We report the gap between filled and empty levels and defect formation energy of 7 point defects in crystals that contain zinc, calculated at the PBEsol level with Quantum ESPRESSO.

```
crystal      crystal structure                                                                         defect  gap between filled and empty levels (eV)  defect formation energy (eV)
ZnGeN2                    P3m1                                               H interstitial, cell of 37 atoms                                     0.000                           0.5
Zn2Al3GaO8                  Cm                              Ga-on-Al antisite (site 1 of 3), cell of 28 atoms                                     2.167                           2.5
Zn3Hg3TeSe5               P3m1                           Hg vacancy (next to 1 Se and 3 Te), cell of 35 atoms                                     0.000                           0.3
HgZnTe2                   P3m1                                            Te-on-Hg antisite, cell of 36 atoms                                     0.026                           1.7
ZnAlGaO4                   R3m                                            Ga-on-Al antisite, cell of 28 atoms                                     1.791                           2.4
Zn2TeSe                    R3m  Te-on-Se antisite, +0.5% biaxial strain in the (0001) plane, cell of 28 atoms                                     0.664                           0.4
Zn4CdTe4Se                 R3m                                     Te vacancy (site 2 of 4), cell of 29 atoms                                     0.822                           1.7
```

- Among the 4 crystals that contain tellurium, the mean gap between filled and empty levels is 0.378 eV. The remaining crystals have a mean of 1.319 eV.
- On the whole, the data show a positive tendency, with a larger gap between filled and empty levels mostly found alongside a higher defect formation energy.
- The H interstitial in ZnGeN2 and the Te-on-Se antisite in Zn2TeSe run counter to this tendency. The defect formation energy of the H interstitial in ZnGeN2 (0.5 eV) exceeds that of the Te-on-Se antisite in Zn2TeSe (0.4 eV), whereas the gap between filled and empty levels of the H interstitial in ZnGeN2 (0.000 eV) is smaller than that of the Te-on-Se antisite in Zn2TeSe (0.664 eV).

The defects are neutral throughout, and the reported energies assume exchange of atoms with the pure elements.